For 8 crystals of four elements, effective hole mass and band gap were calculated with PBE, using GPAW. The results are collected below.

```
crystal	structure	hole mass (mₑ)	band gap (eV)
Sc2GeSeS3	Imm2	0.21	0.467
MgPb2SeS2	P3m1	0.22	0.532
Al2BAsP2	I-4m2	0.29	0.722
Mg4Te2SeS	P4/mmm	0.50	0.833
NaLi4Ag3S4	P-43m	0.48	1.050
ScPb2BiO6	Imm2	0.95	1.529
BaNbAsO6	P312	1.64	2.038
Rb2BaSrBr6	P2_1/c	1.59	4.402
```

Most crystals with a larger band gap also have a larger effective hole mass, with some exceptions. Compare NaLi4Ag3S4 and Mg4Te2SeS. With 1.050 eV, the band gap of NaLi4Ag3S4 is larger than the 0.833 eV of Mg4Te2SeS, yet its effective hole mass, 0.48 mₑ, is smaller than 0.50 mₑ. A mean band gap of 0.721 eV holds for the 4 crystals that contain sulfur. The rest average 2.173 eV.